# The band gaps of crystals of space group R3m as calculated

This table holds calculated band gaps for 7 crystals of space group R3m. I ran the calculations in GPAW 26.7.0 at the MS2 level. The structures used here were relaxed beforehand with PBE. Unlike the other columns, the mean atomic mass comes from the formula, not from the calculations.

\begin{tabular}{lrr}
\hline
crystal & mean atomic mass (u) & band gap (eV) \\
\hline
GaAlN2 & 31 & 2.7 \\
TiSnPb2O6 & 68 & 2.7 \\
GaAlP2 & 40 & 2.0 \\
AlInAs2 & 73 & 0.8 \\
ZnHgS2 & 83 & 0.6 \\
GeSiC2 & 31 & 0.6 \\
CdSnN2 & 65 & 0.0 \\
\hline
\end{tabular}

Knowing the band gap of a crystal in this table tells little about its mean atomic mass.